## Computed transverse speed of sound and longitudinal speed of sound across crystals of two elements

This table covers 12 crystals of two elements. Their transverse speed of sound and longitudinal speed of sound come from MACE-MPA-0 calculations run in MACE.

| crystal | transverse speed of sound (km/s) | longitudinal speed of sound (km/s) |
|---|---|---|
| Ba3Ni (Cmmm) | 1.104 | 2.20 |
| CoAg3 (Cu3Au type) | 1.921 | 3.91 |
| InAs (wurtzite) | 2.049 | 3.94 |
| InNi2 (C2/m) | 1.842 | 4.05 |
| ZrNb (Cmmm) | 1.699 | 4.34 |
| TiZn2 (cubic Laves) | 3.080 | 5.58 |
| Fe7Pt (Cmmm) | 2.858 | 5.62 |
| CuMo (P4/mmm) | 2.441 | 5.68 |
| TiRh3 (Cu3Au type) | 3.320 | 6.04 |
| Ni7Si4 (P-6m2) | 2.983 | 6.18 |
| Co3Ni (P4/mmm) | 3.491 | 6.33 |
| VO2 (rutile) | 4.381 | 8.54 |

Crystals with a higher transverse speed of sound mostly have a higher longitudinal speed of sound as well. Compare CoAg3 with ZrNb: the transverse speed of sound is 1.921 km/s against 1.699 km/s, while the longitudinal speed of sound is 3.91 km/s against 4.34 km/s, so CoAg3 has the lower longitudinal speed of sound despite the higher transverse speed of sound. The highest transverse speed of sound in the table belongs to VO2, at 4.381 km/s, and the lowest to Ba3Ni, at 1.104 km/s.